## A table of crystals that contain oxygen with their longitudinal speed of sound and mean nearest-neighbour distance

We calculated the longitudinal speed of sound and mean nearest-neighbour distance of 11 crystals that contain oxygen with SevenNet-0+D3(BJ) in SevenNet 0.13.0, and the table collects the results. The mean atomic mass is not a result of the calculations. It follows from the formula.

```
crystal	longitudinal speed of sound (km/s)	mean atomic mass (u)	mean nearest-neighbour distance (Å)
NaScTi2O6 (Fm-3m)	9.22	25.97	2.067
Ti2SiGeO8 (Imm2)	9.14	27.04	1.844
Sr4ZrTi3O12 (Im-3m)	7.72	38.86	2.129
ScTaGe2O8 (I-4m2)	7.17	41.60	1.810
GeSnO4 (Pmmm)	7.15	42.56	1.962
HfSiSn2O8 (C2/m)	6.92	47.67	1.912
KLaHf2O6 (Pmm2)	5.88	63.10	2.190
SiSnN2O (Cc)	5.45	38.16	1.742
LiLa4GaO8 (C2/m)	5.30	54.31	2.132
TaIn2SbO8 (Cm)	4.42	55.03	2.004
K2GePbO4 (C2)	3.31	52.75	2.083
```

The longitudinal speed of sound ranges from 3.31 km/s for K2GePbO4 to 9.22 km/s for NaScTi2O6. Comparing any two crystals, the one with the higher mean atomic mass usually has the lower longitudinal speed of sound.

The tendency does not hold for GeSnO4 and SiSnN2O. Although GeSnO4 has the higher mean atomic mass, 42.56 u compared with 38.16 u, its longitudinal speed of sound of 7.15 km/s is higher than the 5.45 km/s of SiSnN2O. The 3 crystals that contain titanium have a mean longitudinal speed of sound of 8.69 km/s, the others one of 5.70 km/s.